Calculated values of substitution energy and density of states near the Fermi level are reported here for 13 point defects in crystals that contain gold. They were obtained with the unnamed code at the HSE06 level.

```
crystal,crystal structure,defect,substitution energy (eV),DOS within 0.4 eV of the Fermi level (states/eV per atom)
In2Au,antifluorite,"Hg-doped, cell of 24 atoms",0.422,0.288
Ba3Zn2Au2P4,P-3m1,"Cu-doped, cell of 44 atoms",0.474,0.056
Nb3Au2,I4/mmm,"V-doped, cell of 25 atoms",0.249,0.505
Cu3Au,Cu3Au type,"Ni-doped, cell of 32 atoms",0.310,0.224
Ti3Au,Pm-3n,"Ta-doped, cell of 32 atoms",0.201,0.612
AuSnSb,P2_13,"S-doped, cell of 24 atoms",-0.001,0.307
AuSn,NiAs type,"Zn-doped, cell of 32 atoms",0.263,0.290
CaAl8Au4Si,P4mm,"Pt-doped, cell of 28 atoms",-1.353,0.246
Au,fcc,"Sc-doped, cell of 27 atoms",-2.260,0.287
K2AuBr4,P4/mmm,"Rb-doped, cell of 28 atoms",-0.045,0.301
TiAu,P4/nmm,"Zn-doped, cell of 32 atoms",0.339,0.367
CuAu,P4/mmm,"Ag-doped, cell of 32 atoms",0.244,0.218
Au5Sn,R32,"Na-doped, cell of 24 atoms",-0.575,0.226
```

Ta-doped Ti3Au shows the highest density of states near the Fermi level of all entries, 0.612 states/eV per atom. At the other end of the range lies Cu-doped Ba3Zn2Au2P4, with 0.056 states/eV per atom. The data do not reveal any clear connection between the substitution energy and the density of states near the Fermi level. The defects considered are neutral. Defect energies are given with respect to the pure elements as the reservoirs for added or removed atoms.